### Table of density of states near the Fermi level and Fermi velocity, crystals of three elements

The table below lists density of states near the Fermi level and Fermi velocity for 12 crystals of three elements, calculated with r2SCAN in GPAW. Structures were not relaxed at this level but taken from a PBEsol relaxation.

```
crystal                DOS within 0.2 eV of the Fermi level (states/eV per atom)  mean Fermi velocity (×10⁵ m/s)
InCuAg2 (P3m1)                                                               0.3                          11.213
Al2RhRu (Heusler)                                                            0.3                           8.858
Ag2TeSe (R-3m)                                                               0.5                           8.121
Ga2PCl (R-3m)                                                                0.3                           7.133
AlNiCu (P3m1)                                                                0.5                           5.217
Al2CoCu (P2/m)                                                               0.5                           4.515
FeCoPt2 (Heusler)                                                            0.7                           4.500
Al2NiRu (Heusler)                                                            0.4                           4.474
TiAlRu2 (P4/mmm)                                                             0.6                           4.048
NbMn2Al (Heusler)                                                            0.8                           2.608
CoNiSi (half-Heusler)                                                        1.2                           2.546
CoMoSi (half-Heusler)                                                        1.0                           1.997
```

As density of states near the Fermi level goes up, Fermi velocity mostly goes down: entries with a higher density of states near the Fermi level usually show a lower Fermi velocity. Compare Ag2TeSe with Al2NiRu: density of states near the Fermi level 0.5 states/eV per atom against 0.4 states/eV per atom, so Ag2TeSe has the higher density of states near the Fermi level. Its Fermi velocity, 8.121 ×10⁵ m/s, is still higher than the 4.474 ×10⁵ m/s of Al2NiRu.